Table of lattice parameter a, Fermi velocity and longitudinal speed of sound, crystals of the Cu3Au type

For 15 crystals of the Cu3Au type, the lattice parameter a, Fermi velocity and longitudinal speed of sound were calculated in SIESTA 5.4.2 with LDA. The results are tabulated here.

```
crystal  a (Å)  mean Fermi velocity (×10⁵ m/s)  longitudinal speed of sound (km/s)
VFe3      3.46                           3.499                                 7.4
TaFe3     3.59                           3.417                                 5.8
Ni3Sn     3.65                           1.512                                 5.8
Fe3Sn     3.71                           2.156                                 5.5
TiZn3     3.78                           3.666                                 5.3
NiPt3     3.80                           3.114                                 4.7
TaZn3     3.80                           6.227                                 5.2
NbZn3     3.82                           5.787                                 5.8
PdIr3     3.82                           3.774                                 5.3
PdPt3     3.88                           3.157                                 4.5
AgMo3     3.93                           6.435                                 6.0
PtW3      3.93                           6.516                                 5.1
ZnAu3     4.00                          10.224                                 3.6
MgAu3     4.05                          10.858                                 3.5
Mg3Sn     4.41                           9.777                                 5.0
```

For VFe3 the longitudinal speed of sound is 7.4 km/s, the highest longitudinal speed of sound listed. For MgAu3 it is 3.5 km/s, the lowest longitudinal speed of sound listed. Where the lattice parameter a is larger, the longitudinal speed of sound is usually lower.

AgMo3 has a larger lattice parameter a than TiZn3 (3.93 Å against 3.78 Å). Its longitudinal speed of sound is nevertheless higher: 6.0 km/s against 5.3 km/s. Mean longitudinal speed of sound: 6.2 km/s for the 3 crystals that contain iron, 5.0 km/s for the rest.